We calculated the mean nearest-neighbour distance and degree of spin polarisation near the Fermi level of 10 crystals that contain manganese with PW91, using SIESTA. The values are collected below.

```
crystal                mean nearest-neighbour distance (Å)  degree of spin polarisation (%)
CaMnBi2 (P4/nmm)                                      3.09                            24.74
MnPt3 (Cu3Au type)                                    2.78                            17.62
MnPd3 (Cu3Au type)                                    2.78                            17.12
La2MnGa6 (Fm-3m)                                      2.71                             1.61
MnZn3 (Cu3Au type)                                    2.66                            30.41
Mn2PI (P-6m2)                                         2.65                            20.88
MnCoCu5Pd (Pmm2)                                      2.57                            48.43
MnNiSb (half-Heusler)                                 2.57                            84.44
MnFe2 (Fmmm)                                          2.44                            51.61
Mn2P (P-62m)                                          2.34                            56.20
```

The highest degree of spin polarisation near the Fermi level in the table belongs to MnNiSb (84.44 %), the lowest to La2MnGa6 (1.61 %). The degree of spin polarisation near the Fermi level and the mean nearest-neighbour distance tend to move in opposite directions: where the degree of spin polarisation near the Fermi level is higher, the mean nearest-neighbour distance is usually smaller. CaMnBi2 and La2MnGa6 break the pattern. CaMnBi2 has the higher degree of spin polarisation near the Fermi level, 24.74 % to 1.61 %, but its mean nearest-neighbour distance is larger, 3.09 Å to 2.71 Å.